The table below gives the mean nearest-neighbour distance and surface energy of 12 films with (100) faces, all calculated with PET-OMat-S in UPET.

```
crystal           crystal structure    film  mean nearest-neighbour distance (Å)  surface energy (J/m²)
CoGe(100)                      C2/m  17.1 Å                               2.3824                  1.654
Al4CuIr(100)                   I422   6.1 Å                               2.4769                  1.410
AlInAs2(100)                 Pmn2_1   4.2 Å                               2.4829                  0.459
ZrCuSiAs(100)                P4/nmm   3.6 Å                               2.4899                  1.337
Al4RuMo(100)                   Cmmm   9.0 Å                               2.6266                  1.569
ZrPtGe2(100)                 Pmn2_1   6.1 Å                               2.6544                  1.133
TaW(100)                       Cmmm   8.0 Å                               2.7017                  3.276
MgSn2Pb2Se5(100)               Imm2   8.3 Å                               2.7307                  0.256
Hf3Ge2(100)                  P4/mbm   3.5 Å                               2.7709                  2.085
Hf4ZnAu(100)                   C2/m  22.7 Å                               2.9125                  2.150
BaYAs(100)                   I4/mmm   4.5 Å                               3.0308                  0.094
Sr2As(100)                   I4/mmm  11.9 Å                               3.2025                  0.334
```

The mean nearest-neighbour distance does not follow the surface energy in any clear way in this set. Averaged over the 4 crystals that contain arsenic, the surface energy is 0.556 J/m². For the others it is 1.692 J/m².